The maximum gap near the Fermi level and maximum atomic spin moment of 8 point defects in crystals that contain oxygen are given in the table. All of them were obtained from calculations with HSE06 in VASP 6.6.1. Before these calculations, the structures were relaxed with PBE, which is a different method from the one used for the values here.

| crystal | crystal structure | defect | max. gap near the Fermi level (eV) | max. spin moment of an atom (μB) |
|---|---|---|---|---|
| ScGa2InO6 | P-3m1 | P-doped, cell of 30 atoms | 0.9 | 0.4 |
| CrBiO3 | R32 | Bi vacancy, cell of 29 atoms | 1.2 | 3.0 |
| ZnRh2O4 | spinel | Rh-on-Zn antisite, cell of 56 atoms | 2.4 | 2.2 |
| La2O3 | P-3m1 | Cu interstitial, +2% biaxial strain in the (0001) plane, cell of 31 atoms | 2.8 | 0.2 |
| BaZrO3 | cubic perovskite | Ba vacancy, cell of 39 atoms | 4.1 | 0.1 |
| Hf3GeO8 | P-43m | F interstitial, cell of 25 atoms | 5.4 | 0.1 |
| YAlO3 | R-3c | Cd-doped, cell of 40 atoms | 5.7 | 0.1 |
| MgO | R-3m | Mg vacancy, −2.4% biaxial strain in the (111) plane, cell of 31 atoms | 6.1 | 0.2 |

As a rough guide, the crystals whose maximum atomic spin moment is larger are mostly the ones whose maximum gap near the Fermi level is smaller. An example that does not fit is the Mg vacancy in MgO, whose maximum atomic spin moment of 0.2 μB is larger than the 0.1 μB of the Ba vacancy in BaZrO3, while its maximum gap near the Fermi level, at 6.1 eV, is larger than the 4.1 eV of the Ba vacancy in BaZrO3. The maximum gap near the Fermi level is largest for the Mg vacancy in MgO (6.1 eV) and smallest for P-doped ScGa2InO6 (0.9 eV).